## Computed change in volume per atom, maximum gap near the Fermi level and distance to the site's neighbours for point defects in crystals that contain aluminium

The table below lists the change in volume per atom, maximum gap near the Fermi level and distance to the site's neighbours of 9 point defects in crystals that contain aluminium, calculated with r2SCAN in the unnamed plane-wave code.

| crystal | crystal structure | defect | change in volume (%) | max. gap near the Fermi level (eV) | mean distance to neighbours (Å) |
|---|---|---|---|---|---|
| YAlAsP | Pmm2 | Te-doped, cell of 32 atoms | 1.7 | 0.92 | 2.883 |
| Al2In2Sb3As | Pm | Te-doped, cell of 32 atoms | 2.5 | 0.50 | 2.853 |
| AlIn3S6 | R3 | Sn-doped, cell of 40 atoms | 2.5 | 0.95 | 2.644 |
| Al2Ga2As3P | P-4m2 | Se-doped, cell of 32 atoms | 1.0 | 1.46 | 2.549 |
| Al6GaP7 | Cm | Cd-doped, cell of 42 atoms | 0.9 | 1.83 | 2.524 |
| AlGa3P2N2 | Cm | S-doped, cell of 32 atoms | 4.0 | 0.90 | 2.395 |
| ScAlN2 | Cm | Si-doped, cell of 36 atoms | -0.5 | 1.25 | 2.007 |
| LiAlO2 | P4_12_12 | Ga-doped, cell of 32 atoms | 0.9 | 5.24 | 1.838 |
| Al2TeC | R3m | Si-doped, cell of 64 atoms | -0.6 | 0.36 | 1.814 |

The largest change in volume per atom in the table belongs to S-doped AlGa3P2N2 (4.0 %), the smallest to Si-doped Al2TeC (-0.6 %). There is a clear tendency in the table. Crystals whose change in volume per atom is larger usually have a distance to the site's neighbours that is larger. Te-doped YAlAsP and S-doped AlGa3P2N2 break the rule: S-doped AlGa3P2N2 has a larger change in volume per atom (4.0 % against 1.7 %) and still a smaller distance to the site's neighbours (2.395 Å against 2.883 Å).